Calculations with r2SCAN in VASP give the surface energy, ionisation energy and mean nearest-neighbour distance for the 17 films that contain magnesium in the table below.

\begin{tabular}{lrrrrr}
\hline
crystal & crystal structure & film & surface energy (J/m²) & ionisation energy (eV) & mean nearest-neighbour distance (Å) \\
\hline
Mg3HgSe2S2(11-20) & P3m1 & 4.1 Å & 0.277 & 6.3 & 2.50 \\
MgGeSb2(11-20) & P3m1 & 4.4 Å & 0.304 & 5.3 & 2.60 \\
MgBeSe2(11-20) & P3m1 & 5.8 Å & 0.391 & 6.1 & 2.27 \\
MgTe(10-10) & P6\_422 & 6.5 Å & 0.393 & 5.6 & 2.70 \\
Mg3P2(111) & Pn-3m & 10.4 Å & 0.487 & 4.3 & 2.53 \\
MgCdSeS(11-20) & P3m1 & 6.3 Å & 0.490 & 6.4 & 2.45 \\
MgSe(11-20) & wurtzite & 8.4 Å & 0.505 & 6.6 & 2.51 \\
MgCdS2(11-20) & R-3m & 3.8 Å & 0.620 & 5.8 & 2.41 \\
Mg2SeS(100) & Pmmn & 7.5 Å & 0.851 & 5.4 & 2.47 \\
Mg2Si(110) & antifluorite & 9.0 Å & 0.889 & 4.0 & 2.69 \\
BaMgC2O6(11-20) & R-3m & 10.1 Å & 0.909 & 6.9 & 1.50 \\
MgZnO2(001) & I4\_1/amd & 4.3 Å & 0.938 & 4.7 & 2.10 \\
Mg5ZnO6(100) & C2/m & 6.3 Å & 1.084 & 5.2 & 2.09 \\
MgO(001) & rock salt & 12.6 Å & 1.104 & 5.5 & 2.09 \\
MgF2(001) & rutile & 6.0 Å & 1.111 & 8.7 & 1.89 \\
MgScGaO4(11-20) & R3m & 6.6 Å & 1.357 & 6.1 & 1.93 \\
MgHf2O5(001) & Cmcm & 15.5 Å & 1.929 & 5.6 & 1.97 \\
\hline
\end{tabular}

Of all the crystals in the table, MgHf2O5(001) has the highest surface energy, 1.929 J/m², and Mg3HgSe2S2(11-20) the lowest, 0.277 J/m². The surface energy and the mean nearest-neighbour distance tend to move in opposite directions: crystals with a higher surface energy usually have a smaller mean nearest-neighbour distance.

One exception: Mg2Si(110) has a higher surface energy than MgBeSe2(11-20) (0.889 J/m² against 0.391 J/m²), while its mean nearest-neighbour distance is larger (2.69 Å against 2.27 Å). Of the crystals in the table, 6 contain oxygen. Their mean surface energy is 1.220 J/m², while that of the others is 0.574 J/m².